## Calculated effective hole mass and minimum direct gap of crystals of four elements

Calculations with PBEsol in FLEUR yielded the effective hole mass and minimum direct gap of 9 crystals of four elements, which are listed below. The crystal structures had previously been relaxed with r2SCAN.

| crystal | hole mass (mₑ) | minimum direct gap (eV) |
|---|---|---|
| HfCdMoO6 (P312) | 1.2 | 2.34 |
| ScAg2BiS4 (P2/m) | 0.2 | 1.34 |
| Sc4AlInN6 (C2/m) | 0.5 | 1.60 |
| Lu2ScInN4 (I-4m2) | 0.3 | 0.59 |
| Li2ScAsS4 (C2/m) | 0.7 | 1.82 |
| Li2ScSbS4 (C2/m) | 0.6 | 1.37 |
| LaScAl2O6 (P-3m1) | 1.6 | 3.74 |
| LiZrAlPd (F-43m) | 0.9 | 1.02 |
| Sc3Ga2InN6 (C2) | 0.5 | 1.69 |

The largest minimum direct gap in the table is that of LaScAl2O6, at 3.74 eV, whereas Lu2ScInN4, at 0.59 eV, has the smallest. There is a tendency for the minimum direct gap to increase along with the effective hole mass: crystals with a larger effective hole mass mostly have a larger minimum direct gap. An exception is LiZrAlPd: its effective hole mass (0.9 mₑ) is larger than that of Sc3Ga2InN6 (0.5 mₑ), yet its minimum direct gap (1.02 eV) is smaller than that of Sc3Ga2InN6 (1.69 eV).

Calculations of this kind do not establish whether all of these crystals can be made, and some of them exist only on paper.